## Crystals that contain lithium: maximum atomic spin moment and band gap

Given below are maximum atomic spin moment and band gap of 7 crystals that contain lithium, as calculated with PBEsol using CP2K 2026.2. The mean atomic mass column is fixed by composition and is not a result of the calculations.

| crystal | mean atomic mass (u) | max. spin moment of an atom (μB) | band gap (eV) |
|---|---|---|---|
| Li2AlFeO4 (Pmn2_1) | 20.1 | 4.05 | 1.7 |
| LiVF3 (P6_3/mmc) | 23.0 | 3.08 | 0.5 |
| LiMg2Mn3O8 (R3m) | 24.9 | 2.65 | 0.0 |
| LiVSeS (Cm) | 42.2 | 1.80 | 0.0 |
| LiNi3AgSbO8 (R3m) | 38.6 | 0.82 | 0.0 |
| LiTi2Te4 (spinel) | 87.6 | 0.59 | 0.0 |
| LiNi3AgSnO8 (R3m) | 38.4 | 0.53 | 0.0 |

The largest maximum atomic spin moment is found for Li2AlFeO4 (4.05 μB), the smallest for LiNi3AgSnO8 (0.53 μB). Where the band gap is larger, the maximum atomic spin moment is usually larger as well.